The following table contains the band gaps of 12 crystals that contain germanium. None of the values are measured. They were obtained from calculations with LDA in GPAW. The crystal structures were relaxed beforehand with a different method, PBE. The mean atomic mass needs no calculation, since it is determined by the formula of each crystal.

```
crystal     structure  mean atomic mass (u)  band gap (eV)
HfSiGe           Fdd2                  93.1           0.00
GeSnTeS           R3m                  87.8           0.41
Si2Ge3Pb       C222_1                  80.2           0.00
GeSnSeS          Pmm2                  75.6           0.00
SiGe4Sn          P3m1                  72.9           0.00
TaGeC2         P6_3mc                  69.4           0.00
Ge2TeS3            C2                  61.5           1.43
Hf2GeO6          C222                  58.4           4.16
ZrSiGeS6           P2                  42.7           1.27
Li2WGeO6          R-3                  36.6           2.55
Si14GeSn        P-42m                  36.5           0.24
Si4GeSnO12         C2                  27.5           3.50
```

A similar mean atomic mass does not guarantee a similar band gap. For Li2WGeO6 the two values are 36.6 u and 2.55 eV, and for Si14GeSn they are 36.5 u and 0.24 eV. A higher mean atomic mass usually goes together with a smaller band gap in this table. A case that does not fit is that of GeSnTeS and TaGeC2. The mean atomic mass is 87.8 u for GeSnTeS and 69.4 u for TaGeC2, and the band gap is 0.41 eV and 0.00 eV, so the crystal with the higher mean atomic mass here has the larger band gap. Averaged over the 3 crystals that contain oxygen, the band gap is 3.40 eV. For the remaining crystals the mean is 0.37 eV.

Not all of these crystals are necessarily obtainable in practice, since calculations like these cannot show that, and some exist only on paper.